Calculations with LDA, carried out in CP2K 2026.2, provide the ionisation energy and electron affinity of the 20 films with (11-20) faces that contain carbon listed below. All crystal structures had been relaxed with PBEsol before the present calculations were made.

| crystal | crystal structure | film | ionisation energy (eV) | electron affinity (eV) |
|---|---|---|---|---|
| Si7C(11-20) | R3m | 3.7 Å | 5.3 | 4.60 |
| Si5Ge4C(11-20) | R3m | 3.8 Å | 5.1 | 4.51 |
| SiPbC2(11-20) | P3m1 | 6.8 Å | 5.1 | 4.87 |
| Si2C(11-20) | P3m1 | 6.4 Å | 5.1 | 4.97 |
| Si4GeC(11-20) | P3m1 | 3.6 Å | 5.1 | 4.47 |
| Si2GeC(11-20) | P3m1 | 3.4 Å | 5.0 | 4.38 |
| In2CS(11-20) | R3m | 5.7 Å | 5.0 | 4.61 |
| GeSn3C2(11-20) | P3m1 | 3.7 Å | 4.9 | 4.38 |
| Al2CS(11-20) | R3m | 6.9 Å | 4.9 | 3.85 |
| Al4C3(11-20) | R-3m | 8.3 Å | 4.9 | 3.93 |
| VGaC2(11-20) | P6_3mc | 6.6 Å | 4.8 | 4.38 |
| Si2Ge5C(11-20) | P3m1 | 9.4 Å | 4.8 | 4.46 |
| SiGe6C(11-20) | P3m1 | 3.8 Å | 4.6 | 4.15 |
| Si3GeSnC3(11-20) | R3m | 8.4 Å | 4.6 | 4.59 |
| SiGe2C(11-20) | P3m1 | 8.8 Å | 4.5 | 4.44 |
| SnC(11-20) | P3m1 | 3.5 Å | 4.4 | 4.15 |
| ZrSiC2(11-20) | R3m | 6.6 Å | 3.9 | 3.20 |
| VTl2CS(11-20) | P-6m2 | 3.5 Å | 3.9 | 3.64 |
| Ca2Y2As2C(11-20) | P-6m2 | 4.2 Å | 3.2 | 3.01 |
| Y2MgC2(11-20) | P-6m2 | 7.5 Å | 3.1 | 3.01 |

Averaged over the 11 crystals that contain silicon, the electron affinity is 4.42 eV. For the others, the average is 3.88 eV. As a rule, though not without exceptions, the crystals with the higher ionisation energy are also those with the larger electron affinity. One exception is Si2GeC(11-20), compared with Si3GeSnC3(11-20). Although the ionisation energy of Si2GeC(11-20) is higher (5.0 eV against 4.6 eV), its electron affinity (4.38 eV) is smaller than that of Si3GeSnC3(11-20) (4.59 eV).